The table below lists the layer spacing, mean nearest-neighbour distance and minimum direct gap of 9 sheets that contain tin, all calculated with LDA in CP2K.

```
crystal       form  layer spacing (Å)  mean nearest-neighbour distance (Å)  minimum direct gap (eV)
SnO2      2 layers             4.1936                               2.0799                      2.4
Sn3PbO4   2 layers             4.7742                               2.1922                      1.8
SnF4      2 layers             3.7102                               1.9280                      3.8
SnSe2     3 layers             5.8792                               2.6957                      0.9
SnSeS     4 layers             5.8487                               2.6122                      0.9
SnS2      5 layers             5.6526                               2.5547                      1.4
SnO       3 layers             4.6912                               2.2075                      1.8
Sn3Se4S2  2 layers             5.7752                               2.6226                      0.7
ZnSn3O4   2 layers             4.6794                               2.0849                      1.7
```

At the top end of the layer spacing values sits SnSe2 with 5.8792 Å. At the bottom end is SnF4 with 3.7102 Å. As a rule, though not a strict one, the layer spacing increases along with the mean nearest-neighbour distance.

One departure concerns SnO and Sn3PbO4. With 2.2075 Å, SnO has a larger mean nearest-neighbour distance than Sn3PbO4 with 2.1922 Å, but its layer spacing is smaller: 4.6912 Å compared with 4.7742 Å. Splitting the table, we find a mean layer spacing of 5.8344 Å for the 3 crystals that contain selenium and of 4.6169 Å for all others.